Calculated band gaps for crystals that contain sulfur

The following table gives band gaps for 11 crystals that contain sulfur, as calculated by VASP 6.6.1 at the rSCAN level. Before the property calculations, each structure was relaxed with r2SCAN. Mean atomic masses are obtained from the formulas and are independent of the calculations.

| crystal | structure | mean atomic mass (u) | band gap (eV) |
|---|---|---|---|
| Pb4Te3S | C2/m | 155.46 | 0.99 |
| LiTaS2 | P6_3/mmc | 63.00 | 0.87 |
| ZrPtSn2S8 | C2/m | 65.02 | 0.84 |
| Sn4TeSe2S5 | Cm | 76.72 | 0.30 |
| MoSnS4 | I-4 | 57.15 | 0.23 |
| MgSnS2 | Pmm2 | 51.78 | 0.21 |
| GaCuHg2S4 | I-4 | 82.84 | 0.18 |
| Ag8S | Immm | 99.45 | 0.00 |
| Nb3Ag2TeS6 | Amm2 | 67.87 | 0.00 |
| Cu4AgS4 | P-3m1 | 54.48 | 0.00 |
| Pb4Se5S3 | Cm | 109.99 | 0.00 |

Crystals that contain silver (3 entries) have a mean band gap of 0.00 eV, the others one of 0.45 eV. Across the listed crystals, mean atomic mass and band gap vary without a clear connection.